## Computed layer spacing, mean nearest-neighbour distance and band gap of sheets that contain tin

Below are the layer spacing, mean nearest-neighbour distance and band gap of 12 sheets that contain tin, all calculated with rVV10 in the unnamed plane-wave code.

| crystal | form | layer spacing (Å) | mean nearest-neighbour distance (Å) | band gap (eV) |
|---|---|---|---|---|
| CuSnO2 | 4 layers | 4.389 | 2.0420 | 0.000 |
| GeSnS2 | 3 layers | 5.555 | 2.5344 | 0.794 |
| VSnS4 | 2 layers | 5.636 | 2.4131 | 0.000 |
| Ge3SnSe2S2 | 2 layers | 5.697 | 2.5400 | 1.107 |
| GeSnSe2 | 5 layers | 5.756 | 2.6752 | 0.000 |
| HfSn3S8 | 3 layers | 5.842 | 2.6016 | 0.642 |
| SnS2 | 4 layers | 5.848 | 2.6227 | 1.181 |
| Sn2AsPCl2 | 3 layers | 6.393 | 2.4549 | 0.000 |
| Ge3SnI8 | 3 layers | 6.964 | 3.0820 | 1.738 |
| CdSnSeS | 3 layers | 7.922 | 2.6410 | 0.537 |
| SnBiSbS4 | 2 layers | 12.690 | 2.8159 | 0.570 |
| MgTiSnTe4 | 2 layers | 14.207 | 2.8758 | 0.000 |

Crystals with a larger mean nearest-neighbour distance mostly have a larger layer spacing as well, though not in every case. Compare GeSnSe2 with Sn2AsPCl2. The mean nearest-neighbour distance of GeSnSe2 is larger (2.6752 Å against 2.4549 Å), and still its layer spacing of 5.756 Å is smaller than that of Sn2AsPCl2, which is 6.393 Å. Ge3SnI8 has the largest mean nearest-neighbour distance in the table, at 3.0820 Å, and CuSnO2 the smallest, at 2.0420 Å.